# Calculated densities of states near the Fermi level of crystals that contain gallium

This table gives calculated values of the densities of states near the Fermi level for 8 crystals that contain gallium. The calculations were carried out with PBEsol in Quantum ESPRESSO. The mean atomic mass needs no calculation, since it is determined by the formula of each crystal.

| crystal | structure | DOS within 0.2 eV of the Fermi level (states/eV per atom) | mean atomic mass (u) |
|---|---|---|---|
| Al2Ga2PdGe | R3m | 0.3 | 62.1 |
| GaInP2 | Pmmn | 0.5 | 61.6 |
| V3Ga2WC2 | P3m1 | 0.6 | 62.5 |
| LaGa | Cmcm | 0.9 | 104.3 |
| GaBSbAs | Pmm2 | 0.1 | 69.3 |
| LaGa2 | P6/mmm | 0.6 | 92.8 |
| GaAu5 | R32 | 0.3 | 175.8 |
| Ga5Sb3As2 | R3m | 0.0 | 86.4 |

The mean atomic mass does not follow the density of states near the Fermi level in any evident way here. Among the crystals in the table, LaGa has the highest density of states near the Fermi level, at 0.9 states/eV per atom, and Ga5Sb3As2 the lowest, at 0.0 states/eV per atom.